For 16 crystals that contain germanium I have put together the density, isotopically pure lattice thermal conductivity at 300 K and volume per atom below. None of these numbers are measured. They come from PET-OMAD-S calculations run in UPET. The mean atomic mass is fixed by the formula, so it is not something the calculations produced.

\begin{tabular}{lrrrrr}
\hline
crystal & structure & density (g/cm³) & lattice thermal conductivity at 300 K, single isotopes (W/(m K)) & volume per atom (Å³) & mean atomic mass (u) \\
\hline
MgGa2GeN4 & I-4 & 5.256 & 77.62 & 11.55 & 36.55 \\
Si3Ge & R3m & 3.162 & 69.49 & 20.60 & 39.22 \\
SiGe2 & I4\_1/amd & 4.423 & 55.44 & 21.69 & 57.78 \\
Si7Ge & Pmm2 & 2.751 & 48.49 & 20.32 & 33.65 \\
ZrGeC2 & P3m1 & 5.517 & 45.15 & 14.14 & 46.97 \\
Si3GeO8 & C2/m & 4.788 & 42.31 & 8.23 & 23.74 \\
BeGeAs2 & I-42d & 4.901 & 37.24 & 19.61 & 57.87 \\
SiGe5 & P3m1 & 4.869 & 36.73 & 22.24 & 65.21 \\
NbRhGe & half-Heusler & 8.659 & 34.49 & 17.16 & 89.48 \\
Si3Ge11 & R3m & 4.744 & 31.82 & 22.08 & 63.08 \\
GeO2 & Pbcn & 6.281 & 26.89 & 9.22 & 34.88 \\
Si5GeSn2 & Cmm2 & 3.975 & 26.44 & 23.53 & 56.31 \\
ZrTiGe2O8 & Immm & 5.431 & 10.12 & 10.51 & 34.36 \\
GeO2 & P3\_121 & 4.257 & 6.96 & 13.60 & 34.88 \\
CaLi2GeO4 & I-42m & 3.682 & 6.47 & 10.74 & 23.82 \\
GeTe & R3m & 6.368 & 6.13 & 26.11 & 100.11 \\
\hline
\end{tabular}

The isotopically pure lattice thermal conductivity at 300 K ranges from 6.13 W/(m K) for GeTe up to 77.62 W/(m K) for MgGa2GeN4. Knowing the isotopically pure lattice thermal conductivity at 300 K of a crystal here tells you little about its density. Among the 5 crystals that contain oxygen, the isotopically pure lattice thermal conductivity at 300 K averages 18.55 W/(m K), while the other crystals average 42.64 W/(m K).